Using PBEsol in Quantum ESPRESSO, we calculated the degree of spin polarisation near the Fermi level and density of 8 crystals of four elements, and the results are collected in the table below.

| crystal | structure | degree of spin polarisation (%) | density (g/cm³) |
|---|---|---|---|
| Li2MgMnPd4 | R-3m | 3 | 7.8 |
| BaSrRuO4 | I4mm | 12 | 6.6 |
| Na2Mn2BiAs | P4mm | 21 | 5.5 |
| SrFePdGe2 | I-4m2 | 26 | 7.1 |
| Ti4FeCoIr2 | R-3m | 43 | 10.4 |
| Sr2FeCoO6 | Fm-3m | 62 | 6.0 |
| Sr2NbRuO6 | I4/m | 75 | 6.3 |
| La2CrNiO6 | R-3 | 100 | 7.1 |

Ti4FeCoIr2 has the highest density in the table, 10.4 g/cm³, and Na2Mn2BiAs the lowest density, 5.5 g/cm³. Knowing the degree of spin polarisation near the Fermi level of a crystal in this table tells one little about its density.